### Calculated mean nearest-neighbour distance and effective electron mass for crystals of space group R-3m

I calculated the mean nearest-neighbour distance and effective electron mass of 11 crystals of space group R-3m with r2SCAN. The program used was GPAW. The results are collected in the table.

```
crystal,mean nearest-neighbour distance (Å),electron mass (mₑ)
NaCoO2,2.0321,1.2
CsLaS2,3.0839,0.6
K4HgP2,2.9062,0.3
ScAgF4,2.1492,0.6
LiCoO2,1.9652,1.6
LiBiSe2,2.8766,0.2
NaSbN2,2.2378,0.2
ScAgO2,2.0873,0.6
NaScO2,2.2055,1.2
CsBiSe2,3.1389,0.2
CuBiF4,2.2999,0.9
```

The mean nearest-neighbour distance and the effective electron mass seem to move in opposite directions. There may be exceptions to this. One exception can be seen when CsLaS2 is compared with NaSbN2. CsLaS2 has the larger mean nearest-neighbour distance, 3.0839 Å against 2.2378 Å. But its effective electron mass is larger, 0.6 mₑ against 0.2 mₑ. Compare NaSbN2 and NaScO2. Their mean nearest-neighbour distance is almost the same, 2.2378 Å and 2.2055 Å. Their effective electron mass is not, with 0.2 mₑ for NaSbN2 and 1.2 mₑ for NaScO2.